Crystals that contain strontium: Debye temperature, Poisson's ratio, band gap and Young's modulus

For 7 crystals that contain strontium, the Debye temperature, Poisson's ratio, band gap and Young's modulus are given in the following table. The values were obtained from calculations with WC in SIESTA.

```
crystal             elastic Debye temperature (K)  Poisson's ratio  band gap (eV)  Young's modulus (GPa)
SrSb2O6 (P-31m)                               392           0.3033          2.492                  115.9
SrBiSbO6 (P312)                               338           0.3071          1.311                  102.5
SrSe2 (I4/mcm)                                251           0.2689          0.392                   65.9
SrSi2 (CdI2 type)                             368           0.2494          0.000                   86.7
SrPb3O4 (Pm-3m)                               287           0.2936          0.000                  119.1
Sr2ZrPbO6 (P4/mmm)                            469           0.2688          1.443                  195.9
SrO (NiAs type)                               409           0.2706          2.941                  130.7
```

A higher Debye temperature mostly goes with a larger band gap in this table, but not in every case. The trend does not hold everywhere. Compared with SrSe2, SrSi2 has a higher Debye temperature (368 K against 251 K), but its band gap is smaller (0.000 eV against 0.392 eV).